This table gives 8 crystals of space group P-6 and their formation energy and elastic constant C11. All values come from PET-OMat-S calculations run in UPET 0.3.1.

```
crystal      formation energy (eV/atom)  C11 (GPa)
Hf3Co3SiGe2                      −0.683     247.21
Ba3Sr3V2N6                       −0.886      39.33
ZrHf2W3N6                        −1.081     447.09
Sr2CuS3                          −1.115      38.29
Ta2MoN3                          −0.845     471.27
Ta2WN3                           −0.818     499.52
Ta2CrN3                          −0.774     391.56
Ti6AlBSb                         −0.439     218.13
```

These crystals show no clear trend in the elastic constant C11 with the formation energy. The formation energy of Ti6AlBSb is −0.439 eV/atom. This is the highest value in the table. The formation energy of Sr2CuS3 is the lowest, at −1.115 eV/atom.